A table of films that contain aluminium with their density of states near the Fermi level, surface energy and work function

We start from a table of 13 films that contain aluminium. The columns give the density of states near the Fermi level, surface energy and work function, which were obtained from PBE calculations run in SIESTA.

```
crystal           crystal structure    film  DOS within 0.2 eV of the Fermi level (states/eV per atom)  surface energy (J/m²)  work function (eV)
TiTaAlC(11-20)               P6_3mc   6.1 Å                                                       0.67                  2.796                3.01
Al2Ni3Cu3(11-20)               R-3m   6.1 Å                                                       0.59                  1.886                4.61
TiAl4W(010)                    Amm2   3.9 Å                                                       0.84                  1.884                4.00
MnAlCoCu(110)                  P4mm   4.2 Å                                                       0.69                  1.853                4.42
TiTaAl3Ag(010)                 Amm2   6.0 Å                                                       0.60                  1.791                3.92
ZrAl2(10-10)               P6_3/mmc   4.6 Å                                                       0.85                  1.748                3.47
Al3NiPt(11-20)                 P3m1   6.2 Å                                                       0.39                  1.621                4.42
Al4CuIr(100)                   I422   6.1 Å                                                       0.40                  1.611                4.17
Zn2Al5(100)                    C2/m  14.1 Å                                                       0.38                  0.950                3.76
ZnAl2(10-10)              CdI2 type  14.5 Å                                                       0.34                  0.943                4.00
Li5Al4(11-20)                 P-3m1   8.9 Å                                                       0.33                  0.920                3.62
LiAl(110)                     Fd-3m  11.2 Å                                                       0.24                  0.818                3.75
Al3Sn(100)                   I4/mmm   8.5 Å                                                       0.49                  0.566                4.01
```

Reading down the density of states near the Fermi level column, ZrAl2(10-10) has the highest value at 0.85 states/eV per atom, and LiAl(110) has the lowest at 0.24 states/eV per atom. In most rows, the density of states near the Fermi level is higher when the surface energy is higher. This is a tendency rather than a strict rule. A departure from this is found for Al2Ni3Cu3(11-20) and ZrAl2(10-10). Although the surface energy of Al2Ni3Cu3(11-20) is higher (1.886 J/m² versus 1.748 J/m²), its density of states near the Fermi level is lower (0.59 states/eV per atom versus 0.85 states/eV per atom). Here is one more exception to the tendency. Compare Zn2Al5(100) (surface energy: 0.950 J/m², density of states near the Fermi level: 0.38 states/eV per atom) with Al3Sn(100) (surface energy: 0.566 J/m², density of states near the Fermi level: 0.49 states/eV per atom). Of the two, Zn2Al5(100) has the higher surface energy, but its density of states near the Fermi level is lower. Compare Al2Ni3Cu3(11-20) and TiAl4W(010). Their surface energy is nearly the same (1.886 J/m² and 1.884 J/m²), but their density of states near the Fermi level differs clearly: 0.59 states/eV per atom against 0.84 states/eV per atom.